We calculated the net spin moment per atom and volume per atom of 16 crystals that contain barium. The method was PBE. The program was VASP 6.6.1. The results are collected in the table below. The column with the mean atomic mass needs no calculation. You can get it from the formula alone.

\begin{tabular}{lrrr}
\hline
crystal & mean atomic mass (u) & net moment per atom (μB) & volume per atom (Å³) \\
\hline
BaAl9Co2 (P6/mmm) & 41.5 & 0.00 & 17.97 \\
BaCaMn2O6 (Fm-3m) & 38.3 & 0.60 & 11.61 \\
BaAl2NiAu (P4/nmm) & 89.4 & 0.00 & 21.27 \\
BaAl9Ni2 (P6/mmm) & 41.5 & 0.00 & 18.10 \\
BaNi9As5 (P6\_3/mmc) & 69.3 & 0.00 & 14.87 \\
BaSrMn2O6 (P-6m2) & 43.1 & 0.60 & 13.46 \\
BaFe2P2O8 (P-1) & 33.8 & 0.62 & 12.74 \\
Ba2TiVS6 (P-3m1) & 56.6 & 0.02 & 22.58 \\
BaGa2NiAu (P4/nmm) & 106.5 & 0.00 & 21.61 \\
Ba2Co5Si4 (Cmce) & 62.0 & 0.00 & 16.74 \\
BaCrO2 (P4/mmm) & 55.3 & 0.00 & 15.74 \\
Ba3Mn4Bi6Sb2 (Pbam) & 141.9 & 0.93 & 31.96 \\
Ba2ZrVS6 (P-3m1) & 60.9 & 0.06 & 24.14 \\
BaSrMn2O6 (P6\_3/mmc) & 43.1 & 0.60 & 12.67 \\
BaIn9Ni2 (P6/mmm) & 107.3 & 0.00 & 24.87 \\
BaFe9Ge2 (I4\_1/amd) & 65.4 & 1.64 & 14.35 \\
\hline
\end{tabular}

- Now compare the mean atomic mass with the volume per atom. Crystals with a higher mean atomic mass mostly have a larger volume per atom as well. This is a tendency, not a strict rule.
- Take BaFe9Ge2 and BaAl9Ni2 as a counterexample. Their mean atomic mass values are 65.4 u and 41.5 u. Their volume per atom values are 14.35 Å³ and 18.10 Å³. So BaFe9Ge2 has the higher mean atomic mass, but its volume per atom is smaller.
- Take the 5 crystals that contain oxygen. Their volume per atom averages 13.24 Å³. The other crystals average 20.77 Å³.
- Let us start with the volume per atom. Ba3Mn4Bi6Sb2 has the largest volume per atom in the table, at 31.96 Å³. BaCaMn2O6 has the smallest, at 11.61 Å³.